The table gives the mean nearest-neighbour distance, band gap, effective electron mass and formation energy of 11 crystals of space group Cm, all of which I computed at the r2SCAN level using VASP 6.6.1.

```
crystal	mean nearest-neighbour distance (Å)	band gap (eV)	electron mass (mₑ)	formation energy (eV/atom)
ScTa2InO8	1.96	3.5	1.2	-2.927
Y2In3BN6	2.00	0.9	0.2	-0.595
LaLu3Y2O9	2.23	4.2	1.1	-3.816
YScInN3	2.29	1.4	0.4	-1.351
MgZnCd2S4	2.42	2.2	0.2	-1.036
Zn2BeHg3Se6	2.44	0.4	0.1	-0.487
Al3In2Sb2P3	2.47	1.3	0.4	-0.391
Zn2Pb3Se2S3	2.49	1.5	0.5	-0.672
Al3Sb2As	2.55	1.2	0.1	-0.352
Cd6TeSe5	2.67	0.8	0.1	-0.713
Sn2Pb3Se3S2	2.85	0.4	0.1	-0.564
```

I observe a tendency for the band gap to increase along with the effective electron mass, with some exceptions. An exception: YScInN3 has a larger effective electron mass than MgZnCd2S4 (0.4 mₑ against 0.2 mₑ), yet its band gap of 1.4 eV is smaller than the 2.2 eV of MgZnCd2S4.